The band gaps shown here for 11 crystals that contain lithium come from HSE06@PBE calculations run in GPAW 26.7.0. The crystal structures were relaxed with PBE before these calculations. The mean atomic mass column comes straight from the chemical formula, not from the calculations.

\begin{tabular}{lrrr}
\hline
crystal & structure & mean atomic mass (u) & band gap (eV) \\
\hline
LiI & NiAs type & 66.92 & 5.2 \\
BaLiLaHf3O9 & P3m1 & 64.18 & 5.8 \\
Li2AgAuPd2O4 & Pmm2 & 59.56 & 1.4 \\
LiInS2 & R3m & 46.47 & 1.6 \\
Li4Br3Cl & Pm-3m & 37.87 & 6.3 \\
Li2GeTeO6 & R3 & 31.01 & 3.1 \\
Li2P3 & C2/m & 21.36 & 1.5 \\
LiNO2 & Imm2 & 13.24 & 4.1 \\
LiF & rock salt & 12.97 & 11.0 \\
Li3P & P6/mmm & 12.95 & 1.6 \\
NaLi3H4 & Pmmm & 5.98 & 4.4 \\
\hline
\end{tabular}

In this table, the mean atomic mass and the band gap don't seem to be related in any clear way. The mean atomic mass hardly tells LiF and Li3P apart (12.97 u against 12.95 u). The band gap does, with 11.0 eV against 1.6 eV.